**Table of effective hole mass and band gap: crystals that contain tin**

This table holds calculated effective hole mass and band gap for 6 crystals that contain tin. The method is r2SCAN, and the program is VASP. All crystal structures had first been relaxed with PBEsol.

| crystal | hole mass (mₑ) | band gap (eV) |
|---|---|---|
| SiSn3O8 (C2/m) | 1.50 | 2.05 |
| GeSn3O8 (P2/m) | 1.45 | 1.71 |
| Ti2GeSnO6 (Fm-3m) | 0.41 | 1.53 |
| Si5Sn (C2/m) | 0.19 | 0.49 |
| Si3GeSn2 (Cm) | 0.12 | 0.38 |
| Cs2SnPbBr3Cl3 (Pmmm) | 0.12 | 1.16 |

A larger band gap tends to go with a larger effective hole mass. Cs2SnPbBr3Cl3 and Si5Sn break the pattern. The band gap of Cs2SnPbBr3Cl3 is larger (1.16 eV against 0.49 eV), but its effective hole mass is smaller (0.12 mₑ against 0.19 mₑ).